Crystals of four elements: Debye temperature and bulk modulus

Calculated Debye temperature and bulk modulus of 10 crystals of four elements (PET-OMAD-S, UPET). The formula alone gives the mean atomic mass. It is not a calculated result.

```
crystal      structure  elastic Debye temperature (K)  mean atomic mass (u)  bulk modulus (GPa)
InTlSeS         P4/mmm                          165.8                107.56               56.79
AlGa2In3Sb6         C2                          215.7                103.45               43.48
K3NaH4S4            P1                          155.8                 22.71                8.58
Ti3MoSi2C6          C2                          555.4                 30.65              187.06
K4Li4SeS3         I4mm                          325.1                 29.94               27.99
Al2In2BiAs3       Amm2                          226.2                 89.67               51.97
Al6SbAs4P           Cm                          362.6                 51.19               66.10
Zn8Te4SeS3       I-4m2                          264.6                 75.54               58.19
LaLu4Sc3S12         Pm                          256.8                 67.92               62.74
K2TaVO6          Fm-3m                          663.4                 40.61              186.39
```

- In most cases a crystal with a higher Debye temperature also has a higher bulk modulus.
- K4Li4SeS3 is an exception: its Debye temperature is higher than that of InTlSeS (325.1 K against 165.8 K), yet its bulk modulus is lower (27.99 GPa against 56.79 GPa).
- Mean Debye temperature: 233.6 K for the 5 crystals that contain sulfur, 404.7 K for the rest.
- The Debye temperature is highest for K2TaVO6 (663.4 K) and lowest for K3NaH4S4 (155.8 K).